We have now calculated the minimum direct gaps for 17 crystals that contain aluminium, using PBE in Quantum ESPRESSO 7.5, and the results are collected in the table. The mean atomic mass needs no calculation, since the formula fixes it.

| crystal | mean atomic mass (u) | minimum direct gap (eV) |
|---|---|---|
| Al4Ga3BN8 (Pm) | 27.5 | 3.0 |
| AlGa2SbP2 (I-4m2) | 58.4 | 0.5 |
| AlB4N5 (R3m) | 14.0 | 4.0 |
| AlIn2BN4 (Cm) | 40.4 | 0.8 |
| Y2AlInN4 (P-4m2) | 47.0 | 0.9 |
| AlIn5P6 (P3m1) | 65.6 | 0.7 |
| ScAl3O6 (R3) | 22.2 | 5.2 |
| AlGaO3 (Pnma) | 28.9 | 2.5 |
| MgAl2N2 (R-3m) | 21.3 | 1.7 |
| YAlGa2O6 (R3) | 35.1 | 3.5 |
| AlAgO2 (P6_3/mmc) | 41.7 | 2.4 |
| NaAlSiO4 (P6_3) | 20.3 | 4.1 |
| Al2In5N7 (R-3m) | 51.9 | 0.5 |
| Al2In3Sb3P2 (Imm2) | 82.6 | 0.2 |
| LiAlO2 (P3m1) | 16.5 | 2.0 |
| Sr2AlSbO6 (Fm-3m) | 42.0 | 1.8 |
| YAlInN3 (I4mm) | 45.5 | 0.9 |

Where the mean atomic mass is higher, the minimum direct gap is usually smaller. YAlGa2O6 and MgAl2N2 go against this. The mean atomic mass of YAlGa2O6 is higher (35.1 u versus 21.3 u), but its minimum direct gap, 3.5 eV, is larger than the 1.7 eV of MgAl2N2. A further exception is Al4Ga3BN8 compared with LiAlO2. Although the mean atomic mass of Al4Ga3BN8 is higher (27.5 u versus 16.5 u), its minimum direct gap is larger (3.0 eV versus 2.0 eV). The 6 crystals that contain indium have a mean minimum direct gap of 0.7 eV, compared with 2.8 eV for the rest. ScAl3O6 comes out on top for minimum direct gap with 5.2 eV, while Al2In3Sb3P2 sits at the bottom with 0.2 eV.